**Crystals that contain niobium: mean nearest-neighbour distance, shear modulus and longitudinal speed of sound**

The table lists the mean nearest-neighbour distance, shear modulus and longitudinal speed of sound of 20 crystals that contain niobium, calculated with HSE06 in the unnamed plane-wave code. Unlike the other columns, the mean atomic mass is determined by the formula alone and was not calculated.

| crystal | mean atomic mass (u) | mean nearest-neighbour distance (Å) | shear modulus (GPa) | longitudinal speed of sound (km/s) |
|---|---|---|---|---|
| TaNb2N3 (R32) | 68.1 | 2.2130 | 259 | 8.1 |
| Nb2VC3 (P-3m1) | 45.5 | 2.1576 | 222 | 9.2 |
| ZrNbC2 (P-3m1) | 52.0 | 2.2716 | 215 | 8.9 |
| HfNb3CN3 (Pm-3m) | 63.9 | 2.2173 | 172 | 7.5 |
| TaNb3B4 (Pm-3m) | 62.9 | 2.2922 | 162 | 7.4 |
| NbCo2Rh (P4/mmm) | 78.4 | 2.6010 | 160 | 6.8 |
| Nb2NiSi2 (Immm) | 60.1 | 2.4070 | 139 | 7.5 |
| Nb2Al3Ni (P6_3/mmc) | 54.2 | 2.5604 | 121 | 7.4 |
| Nb2PtSi2 (Immm) | 87.4 | 2.4724 | 117 | 6.3 |
| NbAl5Rh4 (P4/mmm) | 63.9 | 2.5892 | 110 | 6.7 |
| NbO2 (I4_1/amd) | 41.6 | 1.9965 | 108 | 7.8 |
| NbO2 (I4_1/a) | 41.6 | 1.9467 | 100 | 8.0 |
| NbAl5Ni2 (I4/mmm) | 43.2 | 2.4819 | 97 | 7.3 |
| TiNbAl2 (P4/mmm) | 48.7 | 2.8146 | 81 | 7.1 |
| TaNb2Mo3 (P4/mmm) | 109.1 | 2.7730 | 66 | 5.5 |
| NbO2 (C2/m) | 41.6 | 1.9197 | 63 | 7.2 |
| Ta5Nb (R-3m) | 166.3 | 2.8173 | 63 | 4.4 |
| TaNb5 (F-43m) | 107.6 | 2.8484 | 53 | 5.2 |
| MgNb2O6 (C2/m) | 34.0 | 1.8630 | 47 | 6.2 |
| NbVMo2 (F-43m) | 83.9 | 2.7070 | 46 | 5.8 |

With 259 GPa, TaNb2N3 has the highest shear modulus of all entries, whereas the shear modulus of NbVMo2, 46 GPa, is the lowest. A higher longitudinal speed of sound is, for most entries, accompanied by a higher shear modulus. NbO2 (I4_1/a) and NbCo2Rh run counter to this tendency. With 8.0 km/s, NbO2 (I4_1/a) has a higher longitudinal speed of sound than NbCo2Rh with 6.8 km/s, but a lower shear modulus: 100 GPa compared with 160 GPa. TaNb2N3 and NbO2 (I4_1/a) have nearly the same longitudinal speed of sound (8.1 km/s and 8.0 km/s) but clearly different shear moduli (259 GPa and 100 GPa).